The maximum atomic spin moment, distance to the site's neighbours and maximum gap near the Fermi level listed here for 9 gallium-doped crystals that contain nitrogen are calculated values (r2SCAN, VASP).

```
crystal,crystal structure,defect,max. spin moment of an atom (μB),mean distance to neighbours (Å),max. gap near the Fermi level (eV)
Sr2SiCN4,C2/m,"Ga-doped, cell of 32 atoms",0.344,1.729,1.265
Ti5SiN8,I-4,"Ga-doped, cell of 28 atoms",0.069,1.922,1.545
Hf3Si3N8,C2,"Ga-doped, cell of 28 atoms",0.201,2.041,2.177
Si2SnN4,Pm,"Ga-doped, cell of 28 atoms",0.114,1.877,2.242
SiGe5N8,I-4,"Ga-doped, cell of 28 atoms",0.106,1.913,2.502
Mg3MoN4,Pmn2_1,"Ga-doped, cell of 32 atoms",0.238,1.993,3.096
CaCN2,R-3m,"Ga-doped, cell of 32 atoms",0.215,1.715,3.391
Si3Ge3N8,P3,"Ga-doped, cell of 28 atoms",0.532,1.898,3.451
Si3N4,I-43d,"Ga-doped, cell of 28 atoms",0.078,1.904,4.495
```

No consistent trend links distance to the site's neighbours and maximum gap near the Fermi level in these data. Of all entries, Ga-doped Si3N4 reaches the largest maximum gap near the Fermi level, 4.495 eV, while Ga-doped Sr2SiCN4 has the smallest maximum gap near the Fermi level, 1.265 eV. Close in distance to the site's neighbours (1.913 Å, 1.904 Å), Ga-doped SiGe5N8 and Ga-doped Si3N4 are clearly apart in maximum gap near the Fermi level (2.502 eV, 4.495 eV).